For 12 crystals of space group R3m, the lattice parameter a, Fermi velocity and basal-plane Drude plasma energy were calculated with r2SCAN in the unnamed code, and the results are collected in the following table.

<table>
<tr><th>crystal</th><th>a (Å)</th><th>mean Fermi velocity (×10⁵ m/s)</th><th>basal-plane Drude plasma energy (eV)</th></tr>
<tr><td>Hf2PC</td><td>3.6989</td><td>4.09</td><td>3.3</td></tr>
<tr><td>Ti2CN</td><td>3.2847</td><td>4.28</td><td>4.1</td></tr>
<tr><td>ZrNbC</td><td>3.2402</td><td>4.07</td><td>4.3</td></tr>
<tr><td>HfTaCN</td><td>3.1788</td><td>7.83</td><td>7.6</td></tr>
<tr><td>TaNbCN</td><td>3.1444</td><td>8.19</td><td>8.0</td></tr>
<tr><td>TaMoCN</td><td>3.1184</td><td>5.78</td><td>6.6</td></tr>
<tr><td>Ta2AlC</td><td>3.0680</td><td>6.11</td><td>6.0</td></tr>
<tr><td>Ti2AlC</td><td>3.0490</td><td>4.36</td><td>4.3</td></tr>
<tr><td>V2GeC</td><td>2.9675</td><td>2.94</td><td>4.3</td></tr>
<tr><td>TiWN</td><td>2.9342</td><td>4.09</td><td>4.8</td></tr>
<tr><td>RuWN</td><td>2.8749</td><td>3.53</td><td>4.3</td></tr>
<tr><td>WMoSi</td><td>2.8037</td><td>4.61</td><td>6.6</td></tr>
</table>

The values of the basal-plane Drude plasma energy extend from 3.3 eV, obtained for Hf2PC, up to 8.0 eV, obtained for TaNbCN. The Fermi velocity tends to be higher where the basal-plane Drude plasma energy is higher. Comparison of V2GeC with Hf2PC shows a departure from this pattern. The basal-plane Drude plasma energy of V2GeC is higher (4.3 eV compared with 3.3 eV), whereas its Fermi velocity is lower (2.94 ×10⁵ m/s compared with 4.09 ×10⁵ m/s). A similar exception is presented by ZrNbC relative to Ti2CN. The basal-plane Drude plasma energy of ZrNbC is higher (4.3 eV against 4.1 eV), while its Fermi velocity is lower, with 4.07 ×10⁵ m/s compared with 4.28 ×10⁵ m/s. Of the crystals listed, 4 contain tantalum. Their mean basal-plane Drude plasma energy is 7.0 eV, against 4.5 eV for the others.